# A table of maximum atomic spin moments for crystals that contain manganese

Below you will find 9 crystals that contain manganese. Their maximum atomic spin moments were calculated with PBEsol, and FLEUR was the program used. The structures used here were relaxed beforehand with a different method, PBE. Strictly speaking, the mean atomic mass is not a result of these calculations but a value that follows from the formula.

| crystal | max. spin moment of an atom (μB) | mean atomic mass (u) |
|---|---|---|
| MnFeNi (Cm) | 1.7 | 56 |
| MnNi3 (Cu3Au type) | 3.1 | 58 |
| MnFe2Ni8Pd (P4mm) | 3.3 | 62 |
| MnZn3 (R-3m) | 2.8 | 63 |
| MnZn3 (P6_3/mmc) | 3.2 | 63 |
| Mn2ZnPd (P4/mmm) | 3.7 | 70 |
| Mn2AlIn3Co2 (Fmmm) | 3.1 | 75 |
| MnFeNi4Pt2 (C2/m) | 3.4 | 92 |
| Mn2BiI (P-6m2) | 4.1 | 111 |

Among these crystals, Mn2BiI has the largest maximum atomic spin moment (4.1 μB). The smallest value, 1.7 μB, is found for MnFeNi. One trend stands out: when the mean atomic mass is higher, the maximum atomic spin moment is in most cases larger too. Looking closely, Mn2AlIn3Co2 and MnFe2Ni8Pd do not fit the pattern. The mean atomic mass is 75 u for Mn2AlIn3Co2 and 62 u for MnFe2Ni8Pd, while the maximum atomic spin moment is 3.1 μB for Mn2AlIn3Co2 and 3.3 μB for MnFe2Ni8Pd, so the maximum atomic spin moment of Mn2AlIn3Co2 is smaller.